## Calculated maximum atomic spin moment, maximum shift of a host atom and defect formation energy for hydrogen interstitials

All values of maximum atomic spin moment, maximum shift of a host atom and defect formation energy in this table come from PBEsol calculations performed with VASP on 8 hydrogen interstitials.

```
crystal  crystal structure                            defect  max. spin moment of an atom (μB)  max. shift of a host atom (Å)  defect formation energy (eV)
Fe                     fcc  H interstitial, cell of 28 atoms                               0.1                            0.0                         -0.10
NaYbS2                R-3m  H interstitial, cell of 29 atoms                               0.2                            0.1                          1.86
ScAsO4            I4_1/amd  H interstitial, cell of 37 atoms                               0.2                            0.6                          0.99
LiBO2                I-42d  H interstitial, cell of 33 atoms                               0.3                            0.2                          3.76
NaRhO2                R-3m  H interstitial, cell of 29 atoms                               0.6                            0.4                          1.47
Co                     fcc  H interstitial, cell of 28 atoms                               1.6                            0.0                         -0.06
FePt                P4/mmm  H interstitial, cell of 33 atoms                               2.8                            0.0                          0.27
FeNi3           Cu3Au type  H interstitial, cell of 33 atoms                               2.8                            0.0                         -0.07
```

In most cases, a larger maximum shift of a host atom goes together with a higher defect formation energy. This does not hold for the H interstitial in ScAsO4 compared with the H interstitial in NaYbS2. With a larger maximum shift of a host atom, 0.6 Å versus 0.1 Å, the H interstitial in ScAsO4 nonetheless has a lower defect formation energy, 0.99 eV versus 1.86 eV. On average, crystals that contain oxygen (3 of them) show a defect formation energy of 2.07 eV, and the others one of 0.38 eV. For each defect, the energy refers to a neutral defect and to atoms exchanged with the pure elements.